Surface energy and mean nearest-neighbour distance across films with (100) faces that contain carbon

Here we collect 8 films with (100) faces that contain carbon. For each, the surface energy and mean nearest-neighbour distance were calculated with PET-MAD-S 1.6, using UPET.

\begin{tabular}{lrrrr}
\hline
crystal & crystal structure & film & surface energy (J/m²) & mean nearest-neighbour distance (Å) \\
\hline
ZrHf4C5(100) & C2/m & 18.9 Å & 4.0 & 2.2457 \\
Zr4TiC5(100) & C2/m & 14.2 Å & 3.9 & 2.2101 \\
TaNb3V2C6(100) & C2/m & 13.8 Å & 3.3 & 2.1145 \\
TaNbCN(100) & Imm2 & 4.5 Å & 3.3 & 2.1079 \\
Ti4CN(100) & Cmmm & 10.6 Å & 2.7 & 2.0677 \\
Si2Ge3C(100) & Imm2 & 7.3 Å & 1.3 & 2.0464 \\
Si3Ge2C(100) & Imm2 & 7.3 Å & 1.2 & 2.0251 \\
SiGe2C(100) & Pmn2\_1 & 7.7 Å & 1.1 & 2.0402 \\
\hline
\end{tabular}

Crystals with a larger mean nearest-neighbour distance mostly have a higher surface energy as well, although this is a tendency rather than a strict rule. An exception appears with SiGe2C(100) and Si3Ge2C(100). The surface energy of SiGe2C(100) is lower (1.1 J/m², against 1.2 J/m² for Si3Ge2C(100)), even though SiGe2C(100) has the larger mean nearest-neighbour distance (2.0402 Å, against 2.0251 Å). Among these crystals, ZrHf4C5(100) has the largest mean nearest-neighbour distance, at 2.2457 Å, and Si3Ge2C(100) the smallest mean nearest-neighbour distance, at 2.0251 Å.